### Table of defect formation energy and density of states near the Fermi level: tantalum vacancies in crystals that contain nitrogen

This table holds calculated defect formation energy and density of states near the Fermi level for 9 tantalum vacancies in crystals that contain nitrogen. The method was PBEsol, and the program was GPAW.

| crystal | crystal structure | defect | defect formation energy (eV) | DOS within 0.4 eV of the Fermi level (states/eV per atom) |
|---|---|---|---|---|
| Ta2NbN3 | P-6 | Ta vacancy (6-fold site), cell of 35 atoms | 4.5 | 0.20 |
| TaN | P-62m | Ta vacancy (3-fold site), cell of 35 atoms | 4.6 | 0.21 |
| TaNb2N3 | P-62m | Ta vacancy, cell of 35 atoms | 3.9 | 0.22 |
| TaNbN2 | P-6 | Ta vacancy (3-fold site), cell of 35 atoms | 5.0 | 0.22 |
| TaNb3N4 | C2 | Ta vacancy, cell of 31 atoms | 3.8 | 0.22 |
| Ta2Nb3N5 | P-6m2 | Ta vacancy, cell of 39 atoms | 4.0 | 0.23 |
| TiTaNbN3 | Pmm2 | Ta vacancy, cell of 23 atoms | 3.0 | 0.34 |
| TaNbCN | Amm2 | Ta vacancy (site 1 of 3), cell of 23 atoms | 2.9 | 0.35 |
| TaNbN | P3m1 | Ta vacancy, cell of 26 atoms | 2.8 | 0.45 |

Crystals with a higher defect formation energy mostly have a lower density of states near the Fermi level. An exception is the Ta vacancy in TaNbN2. Its defect formation energy, 5.0 eV, is higher than that of the Ta vacancy in Ta2NbN3, 4.5 eV, but its density of states near the Fermi level, 0.22 states/eV per atom, is higher than the 0.20 states/eV per atom of the Ta vacancy in Ta2NbN3. The tendency likewise fails for the Ta vacancy in Ta2Nb3N5 against the Ta vacancy in TaNb3N4: a higher defect formation energy (4.0 eV against 3.8 eV) goes with a higher density of states near the Fermi level (0.23 states/eV per atom against 0.22 states/eV per atom). The Ta vacancy in TaNbN2 has the highest defect formation energy in the table, 5.0 eV. The lowest belongs to the Ta vacancy in TaNbN, with 2.8 eV. Defect energies are for neutral defects, with atoms exchanged with the pure elements.